For 10 crystals of space group Pm-3m that contain boron, the density and lattice parameter a below were calculated with PET-MAD-S 1.6 in UPET 0.3.1.

```
crystal	density (g/cm³)	a (Å)
ScPt3B	14.017	4.23
Sc3SnB	4.381	4.64
Sc3InB	4.206	4.69
TaNb3B4	8.484	4.62
LaPd3B	9.228	4.39
Hf4BN3	13.046	4.60
SiB6	2.225	4.11
Zr4BN3	6.814	4.67
Ti4BN3	5.094	4.30
Ti3AlB	3.891	4.26
```

Of these, Sc3InB has the largest lattice parameter a (4.69 Å) and SiB6 the smallest lattice parameter a (4.11 Å). Across this table, density and lattice parameter a vary without a clear connection. Across Ti4BN3 4.30 Å, Zr4BN3 4.67 Å, Hf4BN3 4.60 Å, where one element moves down its group, the lattice parameter a shows no steady trend.